For 12 point defects in crystals that contain aluminium, the maximum shift of a host atom, outward shift of the neighbours and defect formation energy were calculated with PET-OMat-S in UPET, and the results are collected in the following table.

| crystal | crystal structure | defect | max. shift of a host atom (Å) | mean outward shift of neighbours (Å) | defect formation energy (eV) |
|---|---|---|---|---|---|
| Al2AsP | R3m | Al vacancy (next to 3 As and 1 P), cell of 27 atoms | 0.21 | -0.164 | 4.2 |
| Al6GaP7 | Cm | P vacancy (site 1 of 7), cell of 41 atoms | 0.16 | -0.088 | 3.8 |
| ZnAlInO4 | R3m | In-on-Al antisite, cell of 49 atoms | 0.24 | 0.213 | 3.8 |
| ScAlCS | Pmm2 | S vacancy, cell of 31 atoms | 0.26 | 0.121 | 3.7 |
| Al5AgS8 | F-43m | Ag-on-S antisite (next to 1 Ag and 3 Al), cell of 28 atoms | 0.71 | 0.209 | 3.4 |
| Al4SbAs3 | P-42m | Al-on-As antisite (site 2 of 2), +1.5% biaxial strain in the (001) plane, cell of 64 atoms | 0.19 | 0.082 | 3.0 |
| AlGaAg2Te4 | I-4 | Al vacancy, cell of 31 atoms | 0.26 | -0.207 | 2.6 |
| YAl2 | cubic Laves | Al vacancy, cell of 23 atoms | 0.03 | -0.026 | 1.9 |
| Al4Ni3Pt | P4/mmm | Al vacancy (13-fold site), cell of 31 atoms | 0.09 | -0.023 | 1.8 |
| BaSrAl8 | C2/m | Al vacancy (site 1 of 3), cell of 29 atoms | 0.10 | -0.046 | 1.0 |
| Hf2Al3Cu | R-3m | Cu-on-Al antisite, cell of 24 atoms | 0.08 | -0.051 | 0.5 |
| Li2AlGaGe2 | R3m | Al-on-Ga antisite, cell of 24 atoms | 0.01 | -0.012 | -0.1 |

Within this set of crystals, the maximum shift of a host atom shows no evident dependence on the outward shift of the neighbours. The outward shift of the neighbours ranges from -0.207 Å for the Al vacancy in AlGaAg2Te4 to 0.213 Å for the In-on-Al antisite in ZnAlInO4. The comparison of the In-on-Al antisite in ZnAlInO4 with the Ag-on-S antisite in Al5AgS8 is instructive. With an outward shift of the neighbours of 0.213 Å and 0.209 Å, respectively, the two are almost alike in this respect, but their maximum shifts of a host atom of 0.24 Å and 0.71 Å are clearly distinct. The 3 crystals that contain gallium have a mean outward shift of the neighbours of -0.102 Å, while the mean for the remaining crystals is 0.035 Å. All defects are taken to be neutral. Their energies are given for atoms exchanged with the pure elements.